Calculated density of states near the Fermi level and Fermi velocity of crystals of space group P6/mmm

We calculate the density of states near the Fermi level and Fermi velocity of 15 crystals of space group P6/mmm with WC in FLEUR, and the following table reports the results. A relaxation with PBEsol precedes these calculations and fixes the crystal structures. We derive the mean atomic mass from the formula alone, not from the calculations.

| crystal | DOS within 0.2 eV of the Fermi level (states/eV per atom) | mean atomic mass (u) | mean Fermi velocity (×10⁵ m/s) |
|---|---|---|---|
| VAl2 | 0.93 | 34.97 | 2.41 |
| ZrTi2 | 1.09 | 62.32 | 2.54 |
| VGa2 | 0.72 | 63.46 | 2.81 |
| FeB2 | 0.65 | 25.82 | 3.40 |
| TaAl2 | 0.63 | 78.30 | 4.09 |
| NbAl2 | 0.58 | 48.96 | 4.25 |
| NbGa2 | 0.51 | 77.45 | 4.53 |
| MnB2 | 0.31 | 25.52 | 5.05 |
| LaHg2 | 0.69 | 180.03 | 5.52 |
| ScB2 | 0.31 | 22.19 | 6.03 |
| HfSi2 | 0.54 | 78.22 | 7.18 |
| TaC2 | 0.45 | 68.32 | 7.73 |
| NbB2 | 0.34 | 38.18 | 8.26 |
| TaB2 | 0.32 | 67.52 | 8.92 |
| NaHg2 | 0.31 | 141.39 | 9.97 |

In the series NbB2 0.34 states/eV per atom, NbAl2 0.58 states/eV per atom, NbGa2 0.51 states/eV per atom, one element descends its group, and the density of states near the Fermi level rises at some steps and falls at others. As a rule, though not without exception, the crystals with the higher density of states near the Fermi level show the lower Fermi velocity. Compare TaC2 with MnB2. The density of states near the Fermi level of TaC2 is higher (0.45 states/eV per atom against 0.31 states/eV per atom), while its Fermi velocity is higher (7.73 ×10⁵ m/s against 5.05 ×10⁵ m/s). For the 5 crystals that contain boron, the density of states near the Fermi level averages 0.39 states/eV per atom. The remaining crystals average 0.65 states/eV per atom.